## Manganese-doped crystals: density of states near the Fermi level and change in volume per atom

This table holds calculated density of states near the Fermi level and change in volume per atom for 10 manganese-doped crystals. The method is PBEsol, the unnamed program.

| crystal | crystal structure | defect | DOS within 0.4 eV of the Fermi level (states/eV per atom) | change in volume (%) |
|---|---|---|---|---|
| Ti2O3 | R-3c | Mn-doped, cell of 40 atoms | 0.49 | 0.098 |
| FeNi3 | Cu3Au type | Mn-doped, cell of 32 atoms | 0.89 | 0.552 |
| VIr3 | Cu3Au type | Mn-doped, cell of 32 atoms | 0.68 | -0.069 |
| Fe11Si5 | Pm-3m | Mn-doped, cell of 32 atoms | 0.77 | 0.112 |
| In3Ag | P6_3/mmc | Mn-doped, cell of 24 atoms | 0.47 | -0.470 |
| CrP | Pnma | Mn-doped, cell of 32 atoms | 0.88 | -0.307 |
| Al3Co | P4/mmm | Mn-doped, cell of 32 atoms | 0.50 | 0.668 |
| Ti5Ge3O | P6_3/mcm | Mn-doped, cell of 36 atoms | 0.60 | -1.282 |
| Ti | P6/mmm | Mn-doped, cell of 36 atoms | 1.20 | -0.703 |
| V3Ge | Pm-3n | Mn-doped, cell of 32 atoms | 1.20 | -0.864 |

- At 0.668 %, the change in volume per atom of Mn-doped Al3Co is the largest in the table. At -1.282 %, that of Mn-doped Ti5Ge3O is the smallest.
- Sorting by density of states near the Fermi level leaves the change in volume per atom without any clear pattern.
- Mn-doped FeNi3 and Mn-doped CrP have nearly the same density of states near the Fermi level, 0.89 states/eV per atom and 0.88 states/eV per atom, but clearly different changes in volume per atom, 0.552 % and -0.307 %.
- For the 3 crystals that contain titanium, the mean change in volume per atom is -0.629 %. For the rest it is -0.054 %.